The values below are calculated, not measured. They give the minimum direct gap, formation energy and effective electron mass of 17 crystals of three elements, from r2SCAN runs in VASP 6.6.1. Unlike the other columns, the mean atomic mass follows directly from the formula.

```
crystal     structure  minimum direct gap (eV)  formation energy (eV/atom)  mean atomic mass (u)  electron mass (mₑ)
KBaI3          P4/mbm                    3.905                      -1.971                   111               0.401
Rb3Ag3As2        R-3m                    1.649                      -0.440                    91               0.337
Cd5Se4S          Imm2                    1.079                      -0.758                    91               0.103
SnSeS      I2_12_12_1                    2.002                      -0.401                    77               0.314
NaInSe2         I-42d                    1.963                      -1.003                    74               0.244
Cu4Br3Cl        Pm-3m                    1.661                      -0.309                    66               0.342
CsCu3S2         P-3m1                    1.965                      -0.636                    65               0.452
SrCa2As2        P-3m1                    2.287                      -1.401                    64               0.710
MgGeAs2         I-42d                    1.194                      -0.366                    62               0.104
CdZnS2            R3m                    1.815                      -0.854                    60               0.172
Hf2GeO6          C222                    5.085                      -2.945                    58               0.605
ZnSnO2           Pmmn                    1.599                      -1.182                    54               0.197
Ga3In2N5          R3m                    0.514                      -0.370                    51               0.086
Sc4InN5          R-3m                    1.795                      -1.747                    36               0.415
AlGa3O6           R-3                    4.329                      -2.409                    33               0.294
Al4CO4         Cmc2_1                    4.500                      -2.575                    20               0.395
AlNO4          P3_121                    6.486                      -1.111                    17               0.574
```

Of all crystals here, SrCa2As2 has the largest effective electron mass. Its value is 0.710 mₑ. The smallest effective electron mass belongs to Ga3In2N5, with 0.086 mₑ. The table shows a trend. When the effective electron mass is larger, the minimum direct gap is mostly larger too. AlGa3O6 and Sc4InN5 are a counterexample. With 0.415 mₑ against 0.294 mₑ, Sc4InN5 has the larger effective electron mass. But its minimum direct gap is smaller: 1.795 eV, against 4.329 eV for AlGa3O6. A further case does not fit either. For Rb3Ag3As2 the effective electron mass is 0.337 mₑ, and for NaInSe2 it is 0.244 mₑ. The effective electron mass of Rb3Ag3As2 is therefore larger. Its minimum direct gap, however, is smaller: 1.649 eV for Rb3Ag3As2 and 1.963 eV for NaInSe2.